### Data on crystals that contain chromium: elastic constant C44 and shear modulus

The table lists the elastic constant C44 and shear modulus of 9 crystals that contain chromium, calculated with PET-OMat-S in UPET 0.3.1.

| crystal | structure | C44 (GPa) | shear modulus (GPa) |
|---|---|---|---|
| TaCr3CN3 | P3m1 | 189 | 183 |
| Ti2CrMo5N8 | P3m1 | 186 | 185 |
| NbCrC2 | P-6m2 | 178 | 189 |
| VCr2N3 | P-3m1 | 150 | 116 |
| HfCrN2 | P-3m1 | 117 | 123 |
| CrFeSb2 | P-3m1 | 88 | 58 |
| CrFe3 | R-3m | 70 | 66 |
| TaNbCr2C2 | P3m1 | 67 | 99 |
| HfCrSiC | R3m | 35 | 51 |

NbCrC2 has the highest shear modulus, 189 GPa, while HfCrSiC has the lowest, 51 GPa. Across the table, the elastic constant C44 tends to be higher in crystals whose shear modulus is higher. The tendency does not hold for NbCrC2 and TaCr3CN3. Although the shear modulus of NbCrC2, 189 GPa, is higher than that of TaCr3CN3, 183 GPa, its elastic constant C44 of 178 GPa is lower than the 189 GPa of TaCr3CN3. The calculations do not settle which of these crystals can actually be made. Some of them exist only on paper.